# Values of shear moduli for crystals that contain silicon

Calculated shear moduli are given here for 16 crystals that contain silicon. The method is SevenNet-l3i5, and the program is SevenNet. Unlike the other columns, the mean atomic mass follows directly from the formula.

| crystal | structure | shear modulus (GPa) | mean atomic mass (u) |
|---|---|---|---|
| BaSiO3 | cubic perovskite | 103 | 43 |
| Zr2HfSiO8 | Cmmm | 102 | 43 |
| TaW3Si8 | Pmmm | 97 | 80 |
| Ta2NbSi9C12 | P31m | 92 | 35 |
| YAlSi2O7 | C2 | 70 | 26 |
| TiMoSi2 | Pmn2_1 | 63 | 50 |
| ZrTaW2Si4 | Pm | 62 | 94 |
| Hf2NiPtSi2 | P2_1/m | 59 | 111 |
| Ni3Pt2RuSi3 | Amm2 | 55 | 84 |
| CoPtSi2 | P2_1/m | 50 | 78 |
| LiZrSiAs | P4/nmm | 49 | 50 |
| Ni3IrSi3Ge | Pm | 48 | 66 |
| ZnCrSi | C2 | 41 | 48 |
| SiGePbC | R3m | 18 | 80 |
| Na4SiGeS4O2 | Cm | 14 | 29 |
| Cd3SiO | Pm-3m | 10 | 76 |

Across this table, knowing the shear modulus of a crystal says little about its mean atomic mass. For TiMoSi2 the shear modulus is 63 GPa, close to the 62 GPa of ZrTaW2Si4. The mean atomic mass of TiMoSi2, 50 u, differs clearly from the 94 u of ZrTaW2Si4.